Crystals of three elements: shear modulus and basal-plane lattice thermal conductivity at 300 K

Calculated values of shear modulus and basal-plane lattice thermal conductivity at 300 K for 9 crystals of three elements follow. Method: r2SCAN. Program: unnamed code.

\begin{tabular}{lrrr}
\hline
crystal & structure & shear modulus (GPa) & basal-plane lattice thermal conductivity at 300 K (W/(m K)) \\
\hline
MgHg4S5 & I-4m2 & 15.7 & 1.26 \\
ZnCdO2 & P3m1 & 24.9 & 7.37 \\
LiAlO2 & P4\_12\_12 & 54.7 & 17.39 \\
ZnGeAs2 & I-42d & 43.9 & 19.27 \\
Ga2SbP & P-4m2 & 43.5 & 30.10 \\
CuInS2 & I-42d & 27.2 & 8.91 \\
GaAgTe2 & I-42d & 17.9 & 1.99 \\
HfGeO4 & I4\_1/a & 104.6 & 13.99 \\
Ga5InAs6 & P3m1 & 42.5 & 24.17 \\
\hline
\end{tabular}

Ga2SbP has the highest basal-plane lattice thermal conductivity at 300 K in the table (30.10 W/(m K)), and MgHg4S5 has the lowest basal-plane lattice thermal conductivity at 300 K (1.26 W/(m K)). In most cases, the shear modulus is higher where the basal-plane lattice thermal conductivity at 300 K is higher. Ga2SbP has a higher basal-plane lattice thermal conductivity at 300 K than HfGeO4 (30.10 W/(m K) against 13.99 W/(m K)). Its shear modulus is nevertheless lower: 43.5 GPa against 104.6 GPa. Ga5InAs6 compared with LiAlO2 is an exception too. Although the basal-plane lattice thermal conductivity at 300 K of Ga5InAs6 is higher (24.17 W/(m K) against 17.39 W/(m K)), its shear modulus is lower: 42.5 GPa against 54.7 GPa.